# Crystals of space group C2 that contain oxygen, calculated bulk modulus, Debye temperature, shear modulus and volume per atom

SevenNet 0.13.0 calculations with SevenNet-l3i5 gave the bulk modulus, Debye temperature, shear modulus and volume per atom of the 14 crystals of space group C2 that contain oxygen set out in the table.

<table>
<tr><th>crystal</th><th>bulk modulus (GPa)</th><th>elastic Debye temperature (K)</th><th>shear modulus (GPa)</th><th>volume per atom (Å³)</th></tr>
<tr><td>LaLuNb2O8</td><td>121.42</td><td>361</td><td>42.86</td><td>13.22</td></tr>
<tr><td>SiSn3O8</td><td>104.87</td><td>394</td><td>41.70</td><td>13.39</td></tr>
<tr><td>YInSi2O7</td><td>138.30</td><td>516</td><td>57.38</td><td>12.86</td></tr>
<tr><td>SiC3O8</td><td>75.06</td><td>789</td><td>74.47</td><td>9.11</td></tr>
<tr><td>LaScSi2O7</td><td>131.76</td><td>523</td><td>55.52</td><td>13.08</td></tr>
<tr><td>MgZn3Ge4O12</td><td>62.03</td><td>386</td><td>34.30</td><td>12.31</td></tr>
<tr><td>Si2GeSnO8</td><td>14.08</td><td>336</td><td>22.26</td><td>16.27</td></tr>
<tr><td>Li4ZrTiO6</td><td>108.74</td><td>617</td><td>59.20</td><td>9.68</td></tr>
<tr><td>GeC3O8</td><td>82.70</td><td>672</td><td>64.97</td><td>9.38</td></tr>
<tr><td>YTiTa2O8</td><td>118.89</td><td>370</td><td>46.78</td><td>11.92</td></tr>
<tr><td>LaYNb2O8</td><td>110.48</td><td>377</td><td>40.05</td><td>13.58</td></tr>
<tr><td>LaScNb2O8</td><td>128.92</td><td>364</td><td>34.54</td><td>12.84</td></tr>
<tr><td>Si4GeSnO12</td><td>33.19</td><td>401</td><td>28.33</td><td>14.16</td></tr>
<tr><td>NaLiTaNbO6</td><td>65.22</td><td>293</td><td>21.37</td><td>13.48</td></tr>
</table>

- Debye temperature runs from 293 K for NaLiTaNbO6 up to 789 K for SiC3O8.
- There is a general tendency in the table for a higher Debye temperature to go with a higher shear modulus, although it does not hold for every pair.
- Si4GeSnO12 goes against this: its Debye temperature is higher than that of LaLuNb2O8 (401 K against 361 K), yet its shear modulus is lower (28.33 GPa against 42.86 GPa).
- The 4 crystals that contain niobium have a mean Debye temperature of 349 K, against 500 K for the others.